The following table holds calculated values. It gives the electron affinity, minimum direct gap and ionisation energy for 6 single layers that contain sulfur. The calculations used PBE in VASP 6.6.1. The crystal structures had been relaxed beforehand with a different method, PBE+D3(BJ).

```
crystal   electron affinity (eV)  minimum direct gap (eV)  ionisation energy (eV)
ZrS2                        5.29                    1.684                   6.380
Sn3Se2S4                    5.17                    0.969                   6.137
Ga3Se2S                     3.80                    2.262                   5.954
MoS2                        4.10                    1.789                   5.888
WMoS4                       3.98                    1.796                   5.773
NbS2Cl2                     3.97                    1.639                   5.612
```

As a rule, a larger electron affinity goes with a higher ionisation energy in this table. WMoS4 and Ga3Se2S form an exception. WMoS4 has the larger electron affinity of the two, with 3.98 eV against 3.80 eV. Its ionisation energy, however, is lower, with 5.773 eV against 5.954 eV. The ionisation energy ranges from 5.612 eV for NbS2Cl2 to 6.380 eV for ZrS2.